We calculate the formation energy, degree of spin polarisation near the Fermi level and mean nearest-neighbour distance of 9 crystals that contain silver with PBEsol in the unnamed plane-wave code, and the table below gives the results.

```
crystal,formation energy (eV/atom),degree of spin polarisation (%),mean nearest-neighbour distance (Å)
NiCuAg (P3m1),0.18,18.9,2.52
In2Co3Ag3Bi2 (Pmm2),0.25,36.2,2.55
CoAgSn (I4/mmm),0.19,45.4,2.60
Ni3Ag4Rh (R3m),0.24,48.2,2.60
Fe3Ag3Sb2 (P4mm),0.15,13.5,2.65
NiAg (I4_1/amd),0.27,56.2,2.66
CoAg (WC type),0.47,73.1,2.67
AlCoAg2 (R-3m),0.22,55.8,2.73
VMnAg5 (Cm),0.30,48.6,2.80
```

Sorting the rows by degree of spin polarisation near the Fermi level shows that the formation energy mostly grows along with it, so a higher degree of spin polarisation near the Fermi level tends to mean a higher formation energy. The tendency does not hold for AlCoAg2 and In2Co3Ag3Bi2. Although AlCoAg2 has the higher degree of spin polarisation near the Fermi level of the two, 55.8 % against 36.2 %, its formation energy of 0.22 eV/atom is lower than the 0.25 eV/atom of In2Co3Ag3Bi2. Fe3Ag3Sb2 gives the lowest degree of spin polarisation near the Fermi level we find in this table, 13.5 %, while CoAg gives the highest degree of spin polarisation near the Fermi level, 73.1 %.